In the table, 8 sheets that contain sulfur are given with their electron affinity and band gap, which were obtained from PBE calculations in CP2K. Prior to these calculations, the structures were relaxed with r2SCAN+D3(BJ).

```
crystal           form  electron affinity (eV)  band gap (eV)
W2MoS6    single layer                   3.992          1.658
HfTiS4    single layer                   5.664          0.598
WMoS4     single layer                   4.121          1.714
HfSeS     single layer                   5.144          0.935
WMoSe2S2      2 layers                   3.894          1.298
Hf2TiS6       2 layers                   5.702          0.630
HfSn3S8   single layer                   6.063          0.834
Hf3Se5S       2 layers                   5.072          0.764
```

The band gap of WMoS4, 1.714 eV, is the largest value in the table. At the other end, 0.598 eV is obtained for HfTiS4. Band gap and electron affinity tend to run in opposite directions: where the band gap is larger, the electron affinity is mostly smaller. An exception is found for WMoS4 and WMoSe2S2: the band gap of WMoS4 is larger (1.714 eV against 1.298 eV), yet its electron affinity is larger (4.121 eV against 3.894 eV).